Computed lattice parameter c, lattice parameter b and net spin moment per atom of crystals of space group Cmm2 that contain oxygen

The following table holds the lattice parameter c, lattice parameter b and net spin moment per atom of 8 crystals of space group Cmm2 that contain oxygen. All values come from calculations with r2SCAN in VASP.

| crystal | c (Å) | b (Å) | net moment per atom (μB) |
|---|---|---|---|
| Nb2VWO8 | 5.87 | 6.85 | 0.24 |
| Ti2NbVO8 | 6.01 | 6.57 | 0.17 |
| TaNb2VO8 | 6.13 | 6.76 | 0.33 |
| Hf2NbFeO8 | 6.26 | 6.75 | 0.42 |
| Hf2NbVO8 | 6.27 | 6.73 | 0.17 |
| Hf2TiNbO8 | 6.28 | 6.76 | 0.08 |
| Zr2NbVO8 | 6.30 | 6.78 | 0.17 |
| TaFeO4 | 9.16 | 6.65 | 0.83 |

The net spin moment per atom is largest for TaFeO4, at 0.83 μB, and smallest for Hf2TiNbO8, at 0.08 μB. We find no clear connection between the lattice parameter b and the net spin moment per atom here. Grouping the 5 crystals that contain vanadium gives a mean net spin moment per atom of 0.22 μB. Outside this group the mean is 0.44 μB.